For 14 point defects in crystals that contain tin, I calculated maximum gap near the Fermi level and maximum atomic spin moment with PBEsol in VASP 6.6.1, and the table collects them. The crystal structures had been relaxed with PBE before these calculations.

| crystal | crystal structure | defect | max. gap near the Fermi level (eV) | max. spin moment of an atom (μB) |
|---|---|---|---|---|
| HfSn3O8 | C2/m | 12.5% N | 0.76 | 0.6 |
| LiInSnO4 | Pmc2_1 | In vacancy, cell of 27 atoms | 1.25 | 0.5 |
| GeSnO4 | Cmmm | Ge vacancy, cell of 23 atoms | 1.15 | 0.5 |
| Mg2GeSnO6 | R3 | Ge vacancy, cell of 39 atoms | 2.05 | 0.5 |
| Ba2ZrSnO6 | P4/mmm | F interstitial, cell of 31 atoms | 1.16 | 0.4 |
| SnO2 | P3_121 | 16.7% Ga | 0.69 | 0.4 |
| Si3SnO8 | Immm | Ag-doped, cell of 48 atoms | 2.44 | 0.4 |
| SnSiO4 | C222_1 | P-doped, cell of 24 atoms | 1.13 | 0.4 |
| Rb2CaSnCl6 | R3 | Cl vacancy (site 1 of 2), cell of 29 atoms | 2.28 | 0.3 |
| HfSi2SnO8 | I-4m2 | Sb-doped, cell of 48 atoms | 1.19 | 0.3 |
| GeSnP4O14 | P1 | 25% Si | 3.76 | 0.2 |
| SiSnC2 | P3m1 | 11.1% Bi | 0.67 | 0.2 |
| PtSn2Se2S4 | – | Sb-doped, sheet, cell of 27 atoms | 1.01 | 0.1 |
| Hf2SiSnO8 | I-4m2 | B-doped, cell of 48 atoms | 2.93 | 0.1 |

The largest maximum gap near the Fermi level in the table belongs to GeSnP4O14 with 25% Si at 3.76 eV, and the smallest to SiSnC2 with 11.1% Bi at 0.67 eV. For these crystals, knowing the maximum gap near the Fermi level tells you little about the maximum atomic spin moment. Mean maximum gap near the Fermi level: 2.32 eV for the 3 crystals that contain germanium, 1.41 eV for all the others.